The table lists the volume per atom and density of 7 crystals of three elements, calculated with PBEsol in GPAW.

| crystal | volume per atom (Å³) | density (g/cm³) |
|---|---|---|
| Ga3InSb4 (P-43m) | 30.0 | 5.6 |
| Y2TlAs3 (P-6m2) | 24.6 | 6.8 |
| AlIn3Pt2 (Cmmm) | 20.4 | 10.3 |
| BaCo2As2 (I4/mmm) | 19.0 | 7.1 |
| Ti3Al8Mo (Amm2) | 15.4 | 4.1 |
| V2ZnO6 (C2) | 13.2 | 3.7 |
| WMo4C5 (Amm2) | 10.2 | 10.2 |

The volume per atom gives no useful indication of the density here. The density follows from two numbers: the mean atomic mass and the volume per atom. Dividing the first, in u, by the second, in Å³, and multiplying by 1.6605 yields g/cm³. AlIn3Pt2 has the highest density in the table, at 10.3 g/cm³, and V2ZnO6 the lowest, at 3.7 g/cm³.